# Young's modulus, elastic constant C12 and elastic constant C44 of crystals of space group P-4m2

The values in this table are Young's modulus, elastic constant C12 and elastic constant C44 for 15 crystals of space group P-4m2, calculated in SevenNet at the SevenNet-0 level.

| crystal | Young's modulus (GPa) | C12 (GPa) | C44 (GPa) |
|---|---|---|---|
| Zr2HfNbO8 | 91.2 | 205 | 2.01 |
| NbCo3Rh3W | 138.6 | 192 | 66.25 |
| Al2RuMo5 | 205.9 | 178 | 56.71 |
| Zr3HfS8 | 54.1 | 134 | 7.14 |
| ZrHf3Se8 | 49.1 | 109 | 8.91 |
| Mg2CuAgAs2 | 33.5 | 70 | 5.03 |
| YGaN2 | 94.2 | 64 | 36.82 |
| MgCdO2 | 82.0 | 56 | 45.16 |
| Cu2PF | 47.4 | 50 | 9.76 |
| Si7Ge | 114.8 | 50 | 50.01 |
| GaInP2 | 73.7 | 41 | 30.88 |
| Zn2SeS | 67.8 | 34 | 35.37 |
| Ga2SbAs | 47.7 | 26 | 21.09 |
| Mg2SeS | 49.5 | 25 | 26.14 |
| Na2CdFeAs2 | 27.0 | 13 | 7.60 |

- On the whole, the elastic constant C44 rises along with the Young's modulus: where the Young's modulus is higher, the elastic constant C44 is usually higher too.
- Zr2HfNbO8 goes against this. Its Young's modulus is higher than that of Ga2SbAs (91.2 GPa against 47.7 GPa), yet its elastic constant C44 is lower (2.01 GPa against 21.09 GPa).
- A similar case is Zr3HfS8 against Cu2PF. The Young's modulus of Zr3HfS8 is higher (54.1 GPa versus 47.4 GPa), but its elastic constant C44 of 7.14 GPa is lower than the 9.76 GPa of Cu2PF.
- Al2RuMo5 has the highest Young's modulus, at 205.9 GPa, while Na2CdFeAs2 has the lowest, at 27.0 GPa.
- If you take only the 3 crystals that contain arsenic, their mean Young's modulus is 36.1 GPa. For the others it is 89.0 GPa.